For each of 16 crystals that contain ruthenium, the table gives density and maximum zone-centre phonon frequency without LO shift. The values come from calculations with SevenNet-0, carried out in SevenNet.

```
crystal     structure  density (g/cm³)  max. phonon at Γ, no LO shift (cm⁻¹)
RuWO5            I4mm            4.896                                945.35
RuSnPb2O6      P4/mmm            9.008                                721.12
SrCaRu2O6      P4/mmm            5.708                                636.96
Cr2RuMoN4        Pmm2            8.018                                561.16
Mn6PtRuN2      P4/mmm            9.456                                485.45
AlRu8W3           R3m           12.533                                400.75
Ni4RuSi10        R-3m            4.978                                353.43
Nb3AlRu8          R3m            9.946                                351.96
Co2NiRuSi8       C2/m            5.128                                349.91
Ru2AsP         Pmn2_1            8.744                                327.72
Al3CoRu2         Cmmm            7.234                                304.20
CoNiRu2Si4       Cmmm            7.452                                301.34
AlCu2Ru         F-43m            8.252                                277.21
Al2Cu9Ru        P-3m1            8.019                                269.07
RuSi2        fluorite            5.672                                254.59
NbRu        CsCl type            9.952                                 38.78
```

Sorting the entries by maximum zone-centre phonon frequency without LO shift does not bring the density into any clear order. RuWO5 has the lowest density in the table, at 4.896 g/cm³. The highest density, 12.533 g/cm³, is found for AlRu8W3.